## Table of band gap and ionisation energy for films that contain indium

For 15 films that contain indium, the band gap and ionisation energy were calculated with SCAN using VASP. The values are given below. Geometries were taken from a previous relaxation with PBE.

| crystal | crystal structure | film | band gap (eV) | ionisation energy (eV) |
|---|---|---|---|---|
| Ga3InO6(100) | – | 12 Å, In at the surface | 2.46 | 7.059 |
| Al2In3As4P(11-20) | R3m | 4.2 Å | 1.99 | 5.585 |
| YScInN3(010) | – | 7 Å, Y at the surface | 1.57 | 4.048 |
| La2YSc3In3N9(010) | – | 7 Å, La at the surface | 1.56 | 3.452 |
| KInTe2(101) | I4/mcm | 11.3 Å | 1.52 | 5.021 |
| Ga2In3Sb2As3(11-20) | R3m | 4.4 Å | 1.41 | 5.199 |
| In2SeS(100) | Pmn2_1 | 4.1 Å | 1.33 | 5.825 |
| In2O3(10-11) | R-3c | 9.2 Å | 1.24 | 6.950 |
| InP(10-10) | wurtzite | 14.6 Å | 1.13 | 5.376 |
| Al2InAs3(010) | Imm2 | 18.7 Å | 1.07 | 5.327 |
| YSc3Al2In3N9(010) | – | 7 Å, Al at the surface | 1.05 | 4.865 |
| GaIn4As5(100) | Imm2 | 8.6 Å | 1.02 | 5.110 |
| InAs(110) | zinc blende | 8.8 Å | 0.97 | 5.100 |
| InN(11-20) | – | 7 Å, In at the surface | 0.67 | 5.572 |
| Sc3InN4(010) | P2_1/m | 4.9 Å | 0.62 | 3.809 |

In this set of crystals, band gap and ionisation energy do not appear to be related in any clear way. Of all entries, Ga3InO6(100) has the highest ionisation energy, at 7.059 eV, while La2YSc3In3N9(010) has the lowest ionisation energy, at 3.452 eV.